Films with (010) faces: work function and density of states near the Fermi level

Below are the work function and density of states near the Fermi level of 19 films with (010) faces, each calculated with PBE using GPAW. The crystal structures were relaxed beforehand with PBEsol.

| crystal | crystal structure | film | work function (eV) | DOS within 0.2 eV of the Fermi level (states/eV per atom) |
|---|---|---|---|---|
| ZrTiNbN3(010) | Imm2 | 6.6 Å | 2.74 | 0.378 |
| YPt(010) | Pnma | 4.5 Å | 3.45 | 0.589 |
| HfTiSi2(010) | – | 8 Å, Hf at the surface | 3.53 | 0.648 |
| TiSi(010) | Cmmm | 6.2 Å | 3.59 | 0.726 |
| AuSe(010) | C2/m | 3.7 Å | 3.66 | 0.227 |
| FeCo(010) | Cmmm | 8.0 Å | 4.03 | 1.054 |
| Fe3Co(010) | Cmmm | 7.9 Å | 4.11 | 0.965 |
| Mo2Si3Ge(010) | Amm2 | 9.1 Å | 4.19 | 0.470 |
| CuPtSn2(010) | Pnnm | 3.5 Å | 4.27 | 0.395 |
| TaWSi2Ge2(010) | Amm2 | 7.0 Å | 4.29 | 0.671 |
| Ni2SiGe(010) | Pmc2_1 | 16.9 Å | 4.38 | 0.425 |
| TiSi2(010) | Fddd | 4.1 Å | 4.39 | 0.738 |
| TaWSi4(010) | Cmmm | 4.0 Å | 4.39 | 0.985 |
| In2AuSb3(010) | Imm2 | 14.0 Å | 4.53 | 0.389 |
| WMo(010) | Cmmm | 11.1 Å | 4.61 | 0.735 |
| Si4Ge3SnC2(010) | Cm | 5.5 Å | 4.78 | 0.366 |
| NiSi(010) | Pmmn | 16.3 Å | 4.83 | 0.302 |
| Pt2SiGe(010) | P2_1/m | 3.7 Å | 4.86 | 0.562 |
| PtIrSiGe(010) | Pmc2_1 | 18.2 Å | 4.87 | 0.187 |

The highest density of states near the Fermi level in the table belongs to FeCo(010), at 1.054 states/eV per atom, and the lowest to PtIrSiGe(010), at 0.187 states/eV per atom. Across this table, knowing the density of states near the Fermi level says little about the work function. The 3 crystals that contain tungsten have a mean density of states near the Fermi level of 0.797 states/eV per atom. The others average 0.526 states/eV per atom.